We now look at 13 point defects in crystals that contain lanthanum. Their defect formation energy and maximum shift of a host atom, as given below, come from MACE-MPA-0 calculations carried out in MACE 0.3.16.

| crystal | crystal structure | defect | defect formation energy (eV) | max. shift of a host atom (Å) |
|---|---|---|---|---|
| CaLaAlO4 | I4mm | O vacancy (next to 2 Al), cell of 34 atoms | 6.5 | 0.127 |
| Ba2LaTaO6 | R-3 | Ba vacancy, cell of 39 atoms | 6.2 | 0.279 |
| LaGaO3 | R-3c | Ga-on-La antisite, cell of 30 atoms | 5.9 | 0.575 |
| LaCuO2 | R-3m | O vacancy, cell of 31 atoms | 5.2 | 0.374 |
| LaOs4As12 | Im-3 | As interstitial, cell of 35 atoms | 3.0 | 1.305 |
| LaSb | rock salt | Sb vacancy, cell of 31 atoms | 2.7 | 0.124 |
| La2SiGe | Amm2 | La vacancy (15-fold site), cell of 31 atoms | 2.5 | 0.162 |
| LaScTa2O8 | Cm | Cu interstitial, cell of 25 atoms | 2.4 | 0.312 |
| SrLaCuO4 | I4mm | O vacancy (next to 1 Cu and 1 La), cell of 34 atoms | 2.2 | 0.262 |
| LaAlGe | P-6m2 | Al vacancy, cell of 23 atoms | 0.4 | 0.130 |
| LaMg7 | P4/mmm | Mg vacancy (site 3 of 4), +2% biaxial strain in the (001) plane, cell of 63 atoms | 0.1 | 0.282 |
| LaCl3 | P6_3/m | Cl vacancy, cell of 23 atoms | -0.3 | 0.329 |
| La2Lu2Y2O9 | P3m1 | Lu-on-La antisite (site 2 of 2), cell of 45 atoms | -0.7 | 0.139 |

We find no clear connection between the defect formation energy and the maximum shift of a host atom in these crystals. Among these crystals, the As interstitial in LaOs4As12 has the largest maximum shift of a host atom, at 1.305 Å, and the Sb vacancy in LaSb the smallest maximum shift of a host atom, at 0.124 Å. The defect energies are for neutral defects, with atoms exchanged with the pure elements.